## Calculation results for crystals that contain tellurium, band gaps

This table holds calculated band gaps for 9 crystals that contain tellurium. The method was RS-DDH, run in VASP 6.6.1. Relaxation of the structures was done first, with PBEsol. The mean atomic mass was worked out from the formula. The calculations did not produce it.

| crystal | structure | band gap (eV) | mean atomic mass (u) |
|---|---|---|---|
| Li2Ga2TeS3 | C2 | 3.756 | 47.1 |
| Li2Ga2TeO3 | C2 | 3.562 | 41.1 |
| Li2Ga2TeSe3 | C2 | 3.059 | 64.7 |
| MgGa2TeSe3 | P1 | 2.668 | 75.5 |
| MgGa2Te2Se2 | C2 | 2.377 | 82.4 |
| MgGa2Te3Se | P1 | 2.309 | 89.4 |
| Ca2GaAgTe4 | I-42m | 2.140 | 96.0 |
| MgGa2Te4 | I-4 | 2.084 | 96.3 |
| GaCd2AgTe4 | I-42m | 1.089 | 114.1 |

- For Li2Ga2TeS3, the band gap is 3.756 eV. No other crystal here reaches that. At the other end stands GaCd2AgTe4, with 1.089 eV.
- Where the band gap is larger, the mean atomic mass is mostly lower.
- Li2Ga2TeS3 and Li2Ga2TeO3 break the tendency. With 3.756 eV, the band gap of Li2Ga2TeS3 is larger than the 3.562 eV of Li2Ga2TeO3. Its mean atomic mass, 47.1 u, is higher than the 41.1 u of Li2Ga2TeO3.
- Down the group, the band gap shows no steady trend: Li2Ga2TeO3 3.562 eV, Li2Ga2TeS3 3.756 eV, Li2Ga2TeSe3 3.059 eV.